### Outward shift of the neighbours and defect formation energy of silver vacancies in crystals that contain silver

For 10 silver vacancies in crystals that contain silver, the outward shift of the neighbours and defect formation energy were calculated with PET-OMat-S using UPET 0.3.1, and the results are given below.

\begin{tabular}{lrrrr}
\hline
crystal & crystal structure & defect & mean outward shift of neighbours (Å) & defect formation energy (eV) \\
\hline
NaAg2 & cubic Laves & Ag vacancy, cell of 23 atoms & -0.013 & 0.70 \\
AlAg & WC type & Ag vacancy, cell of 35 atoms & -0.064 & 0.38 \\
InAg3 & P-3m1 & Ag vacancy (next to 12 Ag), cell of 35 atoms & -0.027 & 0.80 \\
AgSn2 & fluorite & Ag vacancy, cell of 23 atoms & -0.172 & 0.32 \\
LiAg3O2 & Ibam & Ag vacancy (8-fold site), cell of 23 atoms & 0.102 & 0.46 \\
MgAg2 & Cmcm & Ag vacancy, cell of 35 atoms & -0.033 & 0.57 \\
LiAlAg2 & Heusler & Ag vacancy, cell of 31 atoms & -0.076 & 0.93 \\
CuAgO & Cmme & Ag vacancy, cell of 23 atoms & -0.151 & 0.31 \\
AgCl & rock salt & Ag vacancy, cell of 31 atoms & 0.102 & 0.08 \\
Mg6AgAu & P4/mmm & Ag vacancy, cell of 31 atoms & 0.037 & 1.15 \\
\hline
\end{tabular}

The highest defect formation energy was found for the Ag vacancy in Mg6AgAu, at 1.15 eV. The lowest defect formation energy belonged to the Ag vacancy in AgCl, at 0.08 eV. No clear relation between outward shift of the neighbours and defect formation energy was seen in this table.

The defects were neutral, and their energies were for atoms exchanged with the pure elements.